**Calculated density and lattice parameter a for crystals with the rock-salt structure**

For 12 crystals with the rock-salt structure the density and lattice parameter a were computed with revPBE+D3(BJ), using VASP 6.6.1, and the results are listed below. The mean atomic mass in the table is not a calculated result. It follows directly from the formula.

| crystal | mean atomic mass (u) | density (g/cm³) | a (Å) |
|---|---|---|---|
| AlN | 20.49 | 4.21 | 4.02 |
| NbC | 52.46 | 8.04 | 4.43 |
| MnO | 35.47 | 5.33 | 4.45 |
| LiCl | 21.20 | 2.25 | 5.00 |
| MnS | 43.50 | 4.57 | 5.02 |
| MgS | 28.18 | 2.80 | 5.11 |
| InAs | 94.87 | 7.01 | 5.64 |
| SnSe | 98.84 | 6.25 | 5.94 |
| YSb | 105.33 | 6.17 | 6.10 |
| LaTe | 133.25 | 6.85 | 6.37 |
| RbCl | 60.46 | 2.71 | 6.67 |
| RbBr | 82.69 | 3.26 | 6.96 |

The lattice parameter a is largest for RbBr, with 6.96 Å, and smallest for AlN, with 4.02 Å. In most cases, a crystal whose mean atomic mass is higher also has a lattice parameter a that is larger. NbC and MgS are a case where the trend breaks. Although NbC has the higher mean atomic mass, at 52.46 u versus 28.18 u, its lattice parameter a is smaller, at 4.43 Å versus 5.11 Å. SnSe and RbCl are another exception: SnSe has the higher mean atomic mass of the two (98.84 u against 60.46 u), yet its lattice parameter a is smaller, at 5.94 Å compared with 6.67 Å for RbCl.